Crystals that contain germanium: bulk modulus and Young's modulus

Calculated values of bulk modulus and Young's modulus are given below for 10 crystals that contain germanium. All calculations used MACE-MPA-0 and were run in MACE 0.3.16.

```
crystal               bulk modulus (GPa)  Young's modulus (GPa)
Si2Ge3SnN8 (C2)                   184.89                  228.8
SiGe4C5 (Cm)                      165.55                  223.2
SiGe7 (P3m1)                       76.15                  112.6
Zn2Ge (antifluorite)               60.52                   19.0
PdPtSiGe (P2_1)                   144.17                  135.6
MnCo3Ge3Pb (R3)                   100.93                   98.3
Hf4Ni4Si3Ge (P-43m)               159.07                  197.5
WMoSi2Ge2 (Aem2)                  201.22                  354.4
TiNbGe4 (F222)                    156.27                  253.9
SrInGe (Pnma)                      36.09                   31.1
```

For Young's modulus, the extremes are WMoSi2Ge2 at 354.4 GPa and Zn2Ge at 19.0 GPa, the former being the highest and the latter the lowest in the table. On the whole, crystals with a higher bulk modulus also have a higher Young's modulus. Compare SiGe4C5 with TiNbGe4: bulk modulus 165.55 GPa against 156.27 GPa, Young's modulus 223.2 GPa against 253.9 GPa. Here the higher bulk modulus comes with a lower Young's modulus, contrary to the tendency. Averaged over the 6 crystals that contain silicon, the Young's modulus is 208.7 GPa. For the others the mean is 100.6 GPa.